Here we turn to 12 crystals of space group P4/mbm, whose longitudinal speed of sound and density of states near the Fermi level were calculated with PBEsol. All calculations were made in the unnamed code, and the table below sets out the results.

| crystal | longitudinal speed of sound (km/s) | DOS within 0.2 eV of the Fermi level (states/eV per atom) |
|---|---|---|
| Th3Pb2 | 3.297 | 1.0 |
| Th3Al2 | 3.567 | 1.1 |
| Hf2TaSi2 | 5.337 | 0.4 |
| Ti2MoGe2 | 6.318 | 0.4 |
| Zr2WSi2 | 6.409 | 0.3 |
| Ti2WSi2 | 6.835 | 0.4 |
| Zr2NbSi2 | 6.994 | 0.4 |
| Zr2TiSi2 | 7.102 | 1.0 |
| Ti2PdSi2 | 7.206 | 0.5 |
| Ti2RuSi2 | 7.478 | 0.6 |
| TiNb2Si2 | 7.659 | 0.3 |
| Cr3B2 | 9.493 | 0.8 |

In this set of crystals, knowing the longitudinal speed of sound tells us little about the density of states near the Fermi level. The two show no clear connection. The longitudinal speed of sound spans a range from 3.297 km/s for Th3Pb2 up to 9.493 km/s for Cr3B2. A similar longitudinal speed of sound does not mean a similar density of states near the Fermi level, as Zr2NbSi2 and Zr2TiSi2 show. Their longitudinal speed of sound is 6.994 km/s and 7.102 km/s, their density of states near the Fermi level 0.4 states/eV per atom and 1.0 states/eV per atom.